### Computed net spin moment per atom and mean nearest-neighbour distance across crystals that contain zinc

For 17 crystals that contain zinc, the net spin moment per atom and mean nearest-neighbour distance were calculated with PBEsol, using VASP, and the results are collected in the table.

```
crystal	structure	net moment per atom (μB)	mean nearest-neighbour distance (Å)
MnZnTe2	Pmmm	0.00	2.82
ZnFeTe2	Pmmm	0.00	2.76
EuZn2Ge2	P4/nmm	1.37	2.63
Mn2Zn3Ni	P4/mmm	0.93	2.55
Sc4MnZnSe8	F-43m	0.36	2.52
LaZnCo3Ni	P-6m2	0.58	2.52
GdZnPO	R-3m	1.75	2.32
ZnCr4FeS8	F-43m	1.11	2.31
ZnFeO2	C2/m	0.00	2.09
Mn6ZnAgCN	P4/mmm	1.10	2.05
Sm2VZnO6	P4/mmm	1.10	2.02
La2MnZnO6	R-3	0.30	2.01
VZn4N4	P-43m	0.11	1.99
Zn2CdCuO4	Pm	0.11	1.96
MgZn2CuO4	Cm	0.12	1.95
ZnNiO2	P3m1	0.00	1.93
MgV2ZnF10	C2	0.29	1.92
```

Between the mean nearest-neighbour distance and the net spin moment per atom, no consistent trend can be seen here. Sm2VZnO6 and La2MnZnO6 sit almost level in mean nearest-neighbour distance (2.02 Å and 2.01 Å), while their net spin moment per atom values, 1.10 μB and 0.30 μB, are well apart.